Ran 9 zirconium-doped crystals in the unnamed plane-wave code with PBEsol. The table lists the resulting distance to the site's neighbours and change in volume per atom.

| crystal | crystal structure | defect | mean distance to neighbours (Å) | change in volume (%) |
|---|---|---|---|---|
| PbSe | rock salt | Zr-doped, cell of 32 atoms | 2.739 | -1.3 |
| Sc2C | CdI2 type | Zr-doped, cell of 27 atoms | 2.221 | -0.4 |
| TaBiO4 | P-1 | Zr-doped, cell of 24 atoms | 2.098 | -0.3 |
| Nb3Sn | Pm-3n | Zr-doped, cell of 32 atoms | 3.095 | 0.7 |
| Ti2Sn | P6_3/mmc | Zr-doped, cell of 36 atoms | 3.036 | 0.9 |
| TaAl3 | I4/mmm | Zr-doped, cell of 36 atoms | 2.840 | 1.1 |
| NbB2 | P6/mmm | Zr-doped, cell of 24 atoms | 2.455 | 1.2 |
| GaP | zinc blende | Zr-doped, cell of 32 atoms | 2.505 | 1.8 |
| ZnTe | zinc blende | Zr-doped, cell of 32 atoms | 2.800 | 2.3 |

Distance to the site's neighbours runs from 2.098 Å for Zr-doped TaBiO4 up to 3.095 Å for Zr-doped Nb3Sn. Distance to the site's neighbours shows no clear dependence on change in volume per atom in these rows.